### Calculated values: change in volume per atom and distance to the site's neighbours of point defects in crystals that contain arsenic

Listed below are the change in volume per atom and distance to the site's neighbours of 9 point defects in crystals that contain arsenic. All values were calculated with PET-OMAD-S in UPET 0.3.1.

```
crystal,crystal structure,defect,change in volume (%),mean distance to neighbours (Å)
In4As3P,P-42m,"S-doped, +1.6% biaxial strain in the (001) plane, cell of 32 atoms",0.293,2.687
SrPd2As2,I4/mmm,"Sn-doped, cell of 25 atoms",1.910,2.672
ZrAs2,Pnma,6.25% Ge,-0.188,2.836
NbAs,I4_1md,25% Zr,3.649,2.662
Al2In3As3P2,Cm,11.1% S,-0.672,2.523
Ga5AsP2N2,R3m,20% Mg,-0.167,2.021
In2AsP,P3m1,"S-doped, cell of 36 atoms",-0.295,2.637
Ga2AsP,R3m,"Sb-doped, cell of 28 atoms",1.669,2.568
ZrPdAs,P-62m,"Al-doped, cell of 27 atoms",0.267,2.706
```

In the table, the largest change in volume per atom belongs to NbAs with 25% Zr (3.649 %) and the smallest change in volume per atom to Al2In3As3P2 with 11.1% S (-0.672 %). Across the table, the distance to the site's neighbours gives no clear indication of the change in volume per atom. A pair with similar distance to the site's neighbours but clearly different change in volume per atom is Sn-doped SrPd2As2 (2.672 Å, 1.910 %) and NbAs with 25% Zr (2.662 Å, 3.649 %).